## Table of band gaps for crystals that contain oxygen

For 11 crystals that contain oxygen, the band gaps were calculated with rSCAN, using Quantum ESPRESSO, and are given in the following table. The crystal structures had previously been relaxed with HSE06. The column of mean atomic masses does not derive from the calculations. It follows from the composition given by the formula.

```
crystal    structure  band gap (eV)  mean atomic mass (u)
La2ScAlO6        R-3            5.2                    45
LaScO3          R-3c            4.7                    46
Ca2MgO3        P-3m1            4.6                    25
LaAlO3          R-3c            4.5                    43
SrO        rock salt            3.8                    52
KNbO3            R3m            2.9                    36
CaTiO3        I4/mcm            2.8                    27
SrCaTi2O6      I-42m            2.7                    32
MgZn2O3        P-3m1            2.6                    34
Ba2MgO3        P-3m1            2.5                    58
Y2CuAgO4       P-6m2            2.4                    52
```

Of all crystals listed, La2ScAlO6 has the largest band gap (5.2 eV) and Y2CuAgO4 the smallest (2.4 eV). The mean atomic mass gives no reliable indication of the band gap in this set.